Surface energy, density of states near the Fermi level and work function for a set of films that contain tantalum

The table below gives the calculated surface energy, density of states near the Fermi level and work function of 19 films that contain tantalum, obtained with r2SCAN in VASP 6.6.1.

| crystal | crystal structure | film | surface energy (J/m²) | DOS within 0.2 eV of the Fermi level (states/eV per atom) | work function (eV) |
|---|---|---|---|---|---|
| Ta5NbN6(10-10) | P-62m | 9.0 Å | 3.3 | 0.255 | 4.685 |
| Zr2TaSiC4(11-20) | P3m1 | 5.1 Å | 1.7 | 0.288 | 3.483 |
| Ta2NbC3(001) | Cmcm | 8.9 Å | 1.6 | 0.309 | 3.494 |
| TaC(110) | rock salt | 14.1 Å | 3.4 | 0.355 | 3.970 |
| TiTaSi2Ge2(110) | F222 | 4.2 Å | 1.3 | 0.363 | 4.476 |
| TaNbN2(010) | Pmm2 | 10.3 Å | 3.3 | 0.390 | 4.361 |
| Ta2MoCN2(010) | Amm2 | 13.6 Å | 3.5 | 0.391 | 4.484 |
| TiTaSi4(010) | Amm2 | 7.1 Å | 1.9 | 0.405 | 4.756 |
| HfTa2Ge6(001) | C222 | 20.5 Å | 2.0 | 0.435 | 4.263 |
| TiTaAl2C4(010) | C2/m | 4.6 Å | 3.1 | 0.474 | 4.552 |
| HfTaB2(110) | P4/mmm | 9.3 Å | 2.3 | 0.541 | 5.022 |
| TaW6(010) | Fmmm | 11.2 Å | 3.4 | 0.617 | 4.835 |
| TaMoN(101) | P4/nmm | 5.7 Å | 3.4 | 0.688 | 4.547 |
| Ta2W2Mo(010) | Cm | 9.0 Å | 3.1 | 0.726 | 4.735 |
| Ta2NbSi6(001) | C222 | 6.6 Å | 2.5 | 0.742 | 4.202 |
| TaSiAs(100) | P4/nmm | 5.2 Å | 2.1 | 0.769 | 4.762 |
| Ta4InTe4Se4(001) | F-43m | 5.5 Å | 0.3 | 0.793 | 4.670 |
| TaNb4Ru5(100) | C2/m | 6.6 Å | 2.6 | 0.813 | 4.145 |
| Ta8Pt(100) | I4/mmm | 14.4 Å | 3.3 | 0.870 | 3.959 |

The work function ranges from 3.483 eV for Zr2TaSiC4(11-20) to 5.022 eV for HfTaB2(110). Across these crystals, the density of states near the Fermi level shows no clear trend with the work function.

TiTaSi4(010) and Ta2W2Mo(010) are close in work function, 4.756 eV against 4.735 eV, but not in density of states near the Fermi level, 0.405 states/eV per atom against 0.726 states/eV per atom. Averaged over the 5 crystals that contain carbon, the work function is 3.997 eV. For the others it is 4.530 eV.